### Table of sheets that contain sulfur with their layer spacing and mean nearest-neighbour distance

Each row of the table belongs to one of 18 sheets that contain sulfur and shows its layer spacing and mean nearest-neighbour distance, as SevenNet calculates them with SevenNet-l3i5+D3(BJ).

```json
[
  {"crystal": "Th2SeS5", "form": "2 layers", "layer spacing (Å)": 9.13, "mean nearest-neighbour distance (Å)": 2.52},
  {"crystal": "ZrHfSeS5", "form": "2 layers", "layer spacing (Å)": 9.04, "mean nearest-neighbour distance (Å)": 2.38},
  {"crystal": "WMo2S6", "form": "2 layers", "layer spacing (Å)": 5.98, "mean nearest-neighbour distance (Å)": 2.40},
  {"crystal": "Sb2Te2S", "form": "2 layers", "layer spacing (Å)": 9.43, "mean nearest-neighbour distance (Å)": 2.90},
  {"crystal": "SnS2", "form": "parallel, S over S", "layer spacing (Å)": 6.54, "mean nearest-neighbour distance (Å)": 2.58},
  {"crystal": "ZrHf2S6", "form": "2 layers", "layer spacing (Å)": 5.80, "mean nearest-neighbour distance (Å)": 2.54},
  {"crystal": "ZrSn3S8", "form": "2 layers", "layer spacing (Å)": 5.70, "mean nearest-neighbour distance (Å)": 2.57},
  {"crystal": "ZrS2", "form": "3 layers", "layer spacing (Å)": 5.77, "mean nearest-neighbour distance (Å)": 2.57},
  {"crystal": "Sn4SeS7", "form": "2 layers", "layer spacing (Å)": 5.80, "mean nearest-neighbour distance (Å)": 2.59},
  {"crystal": "Al2SeS", "form": "parallel, Se over a hollow", "layer spacing (Å)": 7.94, "mean nearest-neighbour distance (Å)": 2.39},
  {"crystal": "Mo2SeS3", "form": "2 layers", "layer spacing (Å)": 6.11, "mean nearest-neighbour distance (Å)": 2.42},
  {"crystal": "PtSnTeSeS2", "form": "2 layers", "layer spacing (Å)": 5.81, "mean nearest-neighbour distance (Å)": 2.54},
  {"crystal": "Bi2Sb2Se3S3", "form": "2 layers", "layer spacing (Å)": 9.11, "mean nearest-neighbour distance (Å)": 2.80},
  {"crystal": "Zr2Hf3S10", "form": "2 layers", "layer spacing (Å)": 5.79, "mean nearest-neighbour distance (Å)": 2.55},
  {"crystal": "Sn3Se2S4", "form": "2 layers", "layer spacing (Å)": 5.89, "mean nearest-neighbour distance (Å)": 2.61},
  {"crystal": "Sb6Te6Se2S", "form": "2 layers", "layer spacing (Å)": 9.61, "mean nearest-neighbour distance (Å)": 2.91},
  {"crystal": "MoSeS", "form": "5 layers", "layer spacing (Å)": 6.18, "mean nearest-neighbour distance (Å)": 2.45},
  {"crystal": "WMo3S8", "form": "2 layers", "layer spacing (Å)": 5.99, "mean nearest-neighbour distance (Å)": 2.40}
]
```

Of all entries, Sb6Te6Se2S has the largest layer spacing, at 9.61 Å, and ZrSn3S8 the smallest layer spacing, at 5.70 Å. Across the table, the layer spacing and the mean nearest-neighbour distance vary without any evident connection. On average, the layer spacing is 9.38 Å for the 3 crystals that contain antimony and 6.50 Å for the rest.